Set out below are the mean nearest-neighbour distance, minimum direct gap, formation energy and effective electron mass of 14 crystals of four elements. Every value was calculated with VASP, using PBEsol.

| crystal | mean nearest-neighbour distance (Å) | minimum direct gap (eV) | formation energy (eV/atom) | electron mass (mₑ) |
|---|---|---|---|---|
| Sr2HfSnO6 (C2/m) | 2.1479 | 4.18 | -2.9432 | 0.38 |
| Ba2TeSeO6 (Pm) | 1.9871 | 3.11 | -2.0141 | 1.38 |
| Mg3Cd3Se5S (P3m1) | 2.5623 | 1.23 | -0.9007 | 0.14 |
| MgZn4CdS6 (C2) | 2.3462 | 1.99 | -0.8731 | 0.18 |
| Tl2AgBiCl6 (Fm-3m) | 2.8274 | 1.99 | -0.8642 | 0.37 |
| ScAl2BiO6 (P-3m1) | 1.9375 | 2.39 | -2.6744 | 0.43 |
| BaZr2PbO6 (Pm) | 2.1620 | 3.47 | -2.9793 | 0.70 |
| KLaAsCl (R3m) | 3.0499 | 1.76 | -1.4898 | 1.03 |
| Mg3HgTe3S (Pmm2) | 2.6286 | 1.07 | -0.7081 | 0.15 |
| AlCdNO (Pmc2_1) | 1.9233 | 1.48 | -1.3493 | 0.21 |
| Li2AlGaO4 (Pmn2_1) | 1.8314 | 3.76 | -2.4385 | 0.42 |
| SrCa3Nb2O9 (P-3m1) | 2.0776 | 3.02 | -2.8989 | 0.72 |
| Li2AlInS4 (I-4) | 2.3256 | 2.89 | -1.1157 | 0.36 |
| Cs2CdTe2O6 (R-3m) | 2.1359 | 3.66 | -1.3752 | 2.12 |

The formation energy ranges from -2.9793 eV/atom for BaZr2PbO6 to -0.7081 eV/atom for Mg3HgTe3S. In most cases, the crystal with the larger minimum direct gap of a given pair is the one with the lower formation energy. The tendency does not hold for Cs2CdTe2O6 and ScAl2BiO6. Although the minimum direct gap of Cs2CdTe2O6 is larger (3.66 eV as against 2.39 eV), its formation energy of -1.3752 eV/atom is higher than the -2.6744 eV/atom of ScAl2BiO6. Those crystals that contain oxygen, 8 in number, average -2.3341 eV/atom in formation energy, whereas the rest average -0.9919 eV/atom.